Table lists 12 crystals that contain cadmium with net spin moments per atom, calculated with PBE in FLEUR MaX-R8.1. Relaxation was done separately, with PBEsol. Mean atomic mass is not a calculated result. It follows from the formula.

```
crystal    structure  mean atomic mass (u)  net moment per atom (μB)
CdCoO3        P4/mmm                    44                     0.473
Cd2Co3O5       I-4m2                    48                     0.842
Pr2TiCdO6      Fm-3m                    54                     0.406
Mn3Zn2Cd        Cmmm                    68                     1.509
MnCdSeS          R3m                    70                     1.244
CdFeTeS         Pmmm                    82                     0.000
CdNi2Ru      Heusler                    83                     0.555
TiCd2       P6_3/mmc                    91                     0.464
MnCdTe2          R3m                   106                     1.250
MnCdTe2           Cm                   106                     0.000
MnCdTe2         Pmmm                   106                     0.000
GdCd       CsCl type                   135                     3.789
```

In this set, net spin moment per atom does not follow mean atomic mass in any clear way.